# Table: elastic constant C12, shear modulus and volume per atom for crystals of space group I-4

This table lists the elastic constant C12, shear modulus and volume per atom of 10 crystals of space group I-4. All values were calculated with SevenNet-l3i5 in SevenNet.

| crystal | C12 (GPa) | shear modulus (GPa) | volume per atom (Å³) |
|---|---|---|---|
| YNbSi2O8 | 173 | 75.7 | 10.27 |
| Si4GeC5 | 109 | 126.1 | 10.86 |
| Si4SnC5 | 105 | 123.0 | 11.47 |
| Si4PbC5 | 104 | 111.2 | 11.70 |
| YMg4NbO8 | 70 | 26.7 | 14.69 |
| SrCaWMoO8 | 51 | 27.4 | 14.47 |
| ZnCu2GeSe4 | 50 | 20.9 | 22.54 |
| SrCaMo2O8 | 50 | 28.1 | 14.45 |
| MgCdPb2As4 | 43 | 12.8 | 30.51 |
| LiSiBS4 | 17 | 24.8 | 18.59 |

Which crystal has the highest shear modulus? It is Si4GeC5, at 126.1 GPa. The lowest belongs to MgCdPb2As4, at 12.8 GPa. Now compare volume per atom and shear modulus. Crystals with a larger volume per atom mostly have a lower shear modulus. This is a tendency, not a strict rule. Not every pair follows the trend. For Si4SnC5 the volume per atom is 11.47 Å³ and the shear modulus is 123.0 GPa. For YNbSi2O8 they are 10.27 Å³ and 75.7 GPa. So Si4SnC5 has the larger volume per atom, but its shear modulus is higher.